Notes on crystals of space group C2/m: band gap and effective electron mass

The table lists 10 crystals of space group C2/m with their band gap and effective electron mass. All values were calculated with PBEsol in SIESTA. A prior relaxation with PBE provided the crystal structures.

| crystal | band gap (eV) | electron mass (mₑ) |
|---|---|---|
| ZrTiZn2O6 | 2.3 | 1.145 |
| Ca4TeCI2 | 1.0 | 0.500 |
| Zn2P2O7 | 3.7 | 0.411 |
| TiPt2SnS8 | 0.3 | 0.372 |
| ZrPt2SnS8 | 0.4 | 0.367 |
| HfPt2SnS8 | 0.5 | 0.363 |
| YAl5N6 | 1.7 | 0.360 |
| Mg8ZnCdO10 | 2.6 | 0.306 |
| Zn2As2O7 | 1.8 | 0.265 |
| ZnSnO3 | 0.5 | 0.142 |

The table gives no sign of a clear link between the effective electron mass and the band gap.